Calculated minimum direct gap, maximum zone-centre phonon frequency without LO shift and effective electron mass of crystals of four elements

The table below lists the minimum direct gap, maximum zone-centre phonon frequency without LO shift and effective electron mass of 12 crystals of four elements, all calculated with PBEsol in VASP.

| crystal | structure | minimum direct gap (eV) | max. phonon at Γ, no LO shift (cm⁻¹) | electron mass (mₑ) |
|---|---|---|---|---|
| Ga5SbAs2P2 | Cm | 0.5 | 354.4 | 0.048 |
| Ag2SnBr4Cl2 | I4/mmm | 0.9 | 336.7 | 0.263 |
| ScAl2InN4 | P-42m | 2.6 | 662.9 | 0.269 |
| Ga2BAsP2 | I-4m2 | 0.4 | 634.5 | 0.306 |
| Ca2HfSnO6 | P4/mmm | 3.2 | 831.9 | 0.320 |
| Al3InAs2P2 | P3m1 | 0.9 | 424.2 | 0.331 |
| KLiH2Se2 | P-4m2 | 2.3 | 2228.1 | 0.372 |
| Ca2HfSnO6 | Amm2 | 3.3 | 816.7 | 0.376 |
| Li2PNO2 | Cmc2_1 | 5.8 | 1087.5 | 0.590 |
| Cs2Al2Sb2O7 | P-3m1 | 3.6 | 1002.0 | 0.738 |
| Sr2CaWO6 | Pmmn | 2.9 | 854.9 | 1.227 |
| YScAl2O6 | Imm2 | 3.8 | 759.2 | 1.388 |

The largest effective electron mass in the table belongs to YScAl2O6 (1.388 mₑ), the smallest effective electron mass to Ga5SbAs2P2 (0.048 mₑ). On the whole, the effective electron mass and the minimum direct gap go up together: a larger effective electron mass tends to come with a larger minimum direct gap. Al3InAs2P2 and ScAl2InN4 do not follow this. The effective electron mass of Al3InAs2P2 is larger (0.331 mₑ versus 0.269 mₑ), but its minimum direct gap of 0.9 eV is smaller than the 2.6 eV of ScAl2InN4. Ga2BAsP2 and Ag2SnBr4Cl2 also go against the trend: the effective electron mass of Ga2BAsP2 is larger (0.306 mₑ against 0.263 mₑ), yet its minimum direct gap is smaller (0.4 eV against 0.9 eV). The mean effective electron mass is 0.773 mₑ for the 6 crystals that contain oxygen and 0.265 mₑ for all other crystals in the table.

Calculations like these don't tell us whether all of these crystals can actually be made, and some of them exist only on paper.